### Table of minimum direct gap and ionisation energy for films that contain germanium

In GPAW, we ran HSE06@PBE calculations on 11 films that contain germanium. The table holds the resulting minimum direct gap and ionisation energy. The crystal structures were relaxed beforehand with PBE, a different method from the one used for these calculations.

\begin{tabular}{lrrrr}
\hline
crystal & crystal structure & film & minimum direct gap (eV) & ionisation energy (eV) \\
\hline
HfGeO4(001) & I4\_1/a & 5.3 Å & 5.34 & 8.7 \\
Al4GeO8(001) & C2/m & 22.8 Å & 3.69 & 7.9 \\
NaGe2N3(110) & Cmc2\_1 & 10.1 Å & 3.35 & 5.6 \\
ZrGeO4(010) & Cmmm & 13.5 Å & 3.01 & 8.7 \\
ZnGeN2(010) & Pna2\_1 & 13.0 Å & 2.83 & 7.0 \\
Ag2GeS3(010) & Cmc2\_1 & 3.5 Å & 2.62 & 6.3 \\
MgGeP2(110) & I-42d & 8.2 Å & 1.77 & 5.9 \\
SiGe(100) & Pmma & 9.9 Å, H-capped & 1.74 & 4.9 \\
SiGe2Sn(110) & I-42d & 8.3 Å, H-capped & 1.73 & 4.9 \\
SiGe2(100) & C2/m & 18.0 Å, H-capped & 1.45 & 4.7 \\
HfGeTe4(110) & Cmc2\_1 & 11.5 Å & 1.07 & 5.1 \\
\hline
\end{tabular}

On the whole, the ionisation energy rises with the minimum direct gap: where the minimum direct gap is larger, the ionisation energy is mostly higher too. One exception is NaGe2N3(110), whose minimum direct gap of 3.35 eV is larger than the 2.83 eV of ZnGeN2(010), whilst its ionisation energy, 5.6 eV, is lower than 7.0 eV.